For 6 crystals of space group P2/m, the table shows the net spin moments per atom. These were obtained from LDA calculations in CP2K. All structures had first been relaxed with PBE. The column with the mean atomic mass is not a computed result. It is derived from the formula.

| crystal | mean atomic mass (u) | net moment per atom (μB) |
|---|---|---|
| Mg3CuO4 | 25.1 | 0.00 |
| CrFeAs4 | 67.9 | 0.00 |
| Fe2CoNi | 57.3 | 1.96 |
| Mn3MoO8 | 32.4 | 0.28 |
| MnFeB8 | 19.7 | 0.05 |
| Mg7CuO8 | 22.6 | 0.06 |

For these crystals, the net spin moment per atom and the mean atomic mass appear unrelated.